**Calculated mean nearest-neighbour distance, work function and density of states near the Fermi level of films that contain titanium**

Consider the following 9 films that contain titanium. Their mean nearest-neighbour distance, work function and density of states near the Fermi level were calculated using Quantum ESPRESSO at the PBE level, and the results are given in the table.

```
crystal,crystal structure,film,mean nearest-neighbour distance (Å),work function (eV),DOS within 0.2 eV of the Fermi level (states/eV per atom)
ZrTiN2(100),C2/m,20.0 Å,2.1477,2.5,0.40
Sr2TiNbO6(100),I4/m,11.3 Å,2.0616,3.0,0.27
Ti2Al3Cu(010),Cm,3.8 Å,2.5268,4.0,1.20
Ti3Ta2N5(110),–,"8 Å, Ta at the surface",2.1131,4.1,0.58
TiGa3(100),I4/mmm,3.8 Å,2.6302,4.1,0.87
TiAlNi2(110),Heusler,8.3 Å,2.4744,4.2,0.74
Ti4Co(10-10),–,"13 Å, Co at the surface",2.5963,4.3,1.18
ZrTiSi4(010),P2_1/m,7.3 Å,2.4901,4.3,0.45
TiSi2(010),Fddd,8.3 Å,2.5151,4.5,0.54
```

No crystal in the table exceeds the mean nearest-neighbour distance of TiGa3(100), which is 2.6302 Å, and none falls below that of Sr2TiNbO6(100), which is 2.0616 Å. The density of states near the Fermi level and the mean nearest-neighbour distance broadly rise together: the crystals with a higher density of states near the Fermi level are, for the most part, those with a larger mean nearest-neighbour distance. Compare Ti2Al3Cu(010) with TiGa3(100): Ti2Al3Cu(010) has the higher density of states near the Fermi level, 1.20 states/eV per atom as against 0.87 states/eV per atom, and yet its mean nearest-neighbour distance (2.5268 Å) is smaller than that of TiGa3(100) (2.6302 Å).